Crystals of space group Cmmm, calculated minimum direct gap, Young's modulus and bulk modulus

Calculated values of minimum direct gap, Young's modulus and bulk modulus for 8 crystals of space group Cmmm follow. Method: PBEsol. Program: unnamed code.

```
crystal    minimum direct gap (eV)  Young's modulus (GPa)  bulk modulus (GPa)
SiGeO4                       3.048                 412.03               261.8
TiSiO4                       1.080                 376.09               256.3
SnSiO4                       2.109                 327.99               241.6
TiGeO4                       1.248                 311.02               226.9
SiGeSn2O8                    1.426                 298.41               225.7
HfGeO4                       1.573                 292.86               224.6
W2MoO9                       1.010                 282.24               180.8
LuSc2F9                      5.587                 103.15                91.6
```

The bulk modulus is highest for SiGeO4 and lowest for LuSc2F9, at 261.8 GPa and 91.6 GPa. Every crystal holds the same place in the order of bulk modulus as in the order of Young's modulus. Crystals that contain silicon (4 in the table) average 246.3 GPa in bulk modulus, the remaining ones 181.0 GPa.